# Computed values of outward shift of the neighbours and defect formation energy for point defects in crystals that contain gallium

The following table holds calculated outward shift of the neighbours and defect formation energy for 7 point defects in crystals that contain gallium. The calculations used MACE-MPA-0 and were run in MACE.

```
crystal     crystal structure                                             defect  mean outward shift of neighbours (Å)  defect formation energy (eV)
Al3GaO6                    R3         Al vacancy (site 1 of 3), cell of 39 atoms                                   0.2                        11.934
ScGaIn2O6                  R3                       Sc vacancy, cell of 39 atoms                                   0.2                        11.783
GaInS2                      –  S vacancy (next to 3 Ga), sheet, cell of 35 atoms                                   0.3                         2.702
Ga2RhRu               Heusler                       Rh vacancy, cell of 31 atoms                                  -0.1                         1.710
Al2GaSb2As                 Cm         Al vacancy (site 1 of 4), cell of 23 atoms                                  -0.3                         1.450
Ga2InAu2             P6_3/mmc                       Au vacancy, cell of 29 atoms                                  -0.2                         1.163
Zn2Al3GaO8                 Cm  Al-on-Zn antisite (site 1 of 2), cell of 28 atoms                                  -0.2                        -3.043
```

The highest defect formation energy in the table belongs to the Al vacancy in Al3GaO6, the lowest defect formation energy to the Al-on-Zn antisite in Zn2Al3GaO8. In most cases, where the defect formation energy is higher, the outward shift of the neighbours is larger too. The Al vacancy in Al3GaO6 and the S vacancy in GaInS2 go against this tendency: the Al vacancy in Al3GaO6 has the higher defect formation energy of the two (11.934 eV against 2.702 eV), yet its outward shift of the neighbours, 0.2 Å, is smaller than that of the S vacancy in GaInS2, 0.3 Å. The mean defect formation energy is 6.891 eV for the 3 crystals that contain oxygen and 1.756 eV for the others.

All defects are taken as neutral. Their energies are given for atoms exchanged with the pure elements.